Listed here are 10 crystals that contain zinc with their volume per atom and maximum zone-centre phonon frequency without LO shift. The values were calculated with PET-MAD-S 1.6, using UPET 0.3.1. Mean atomic masses are derived from the formulae, not from the calculations.

```
crystal	structure	mean atomic mass (u)	volume per atom (Å³)	max. phonon at Γ, no LO shift (cm⁻¹)
ZnCdSe2	P6_3mc	84	25.7	233.25
MgZn5Pb2Te8	P3m1	112	33.0	265.67
Zn2SnTe3	I4/mmm	105	26.4	133.64
ZnCO3	R-3c	25	9.3	1389.55
HgZnTe2	P-4m2	130	31.8	171.88
MgZn3HgTe5	R3m	106	30.9	285.54
CdZnS2	P3m1	60	22.4	328.42
ZnCdO2	R3m	52	13.9	550.73
Zn4CdTe4S	Imm2	92	27.8	294.71
Zn4Te3Se	I-42m	90	27.0	201.28
```

On the whole, the mean atomic mass is lower where the maximum zone-centre phonon frequency without LO shift is higher. The tendency does not hold for MgZn3HgTe5 and Zn4Te3Se. With a maximum zone-centre phonon frequency without LO shift of 285.54 cm⁻¹, MgZn3HgTe5 exceeds Zn4Te3Se (201.28 cm⁻¹), while its mean atomic mass of 106 u is higher than the 90 u of Zn4Te3Se.